On the maximum atomic spin moment and maximum gap near the Fermi level of point defects in crystals that contain magnesium

The table below collects the maximum atomic spin moment and maximum gap near the Fermi level of 6 point defects in crystals that contain magnesium, all of them calculated with HSE06+D3(BJ) in VASP 6.6.1. The geometries on which these values rest were obtained earlier by relaxation with PBEsol.

| crystal | crystal structure | defect | max. spin moment of an atom (μB) | max. gap near the Fermi level (eV) |
|---|---|---|---|---|
| LaMg2Te3F | P-6m2 | F vacancy, +1.6% biaxial strain in the (0001) plane, cell of 27 atoms | 0.11 | 0.93 |
| Mg4TeSe3 | P-43m | Sb-doped, cell of 32 atoms | 0.30 | 1.21 |
| MgZnTe2 | P-4m2 | 6.25% Sb | 0.28 | 1.39 |
| MgCdTe2 | R3m | Ga-doped, +0.75% biaxial strain in the (0001) plane, cell of 28 atoms | 0.16 | 1.47 |
| MgSiN2 | Pna2_1 | Ag-doped, cell of 32 atoms | 0.30 | 3.50 |
| MgZnO2 | R-3m | Mg vacancy, cell of 27 atoms | 0.20 | 3.95 |

As far as this set of crystals is concerned, the maximum atomic spin moment gives no clear indication of the maximum gap near the Fermi level.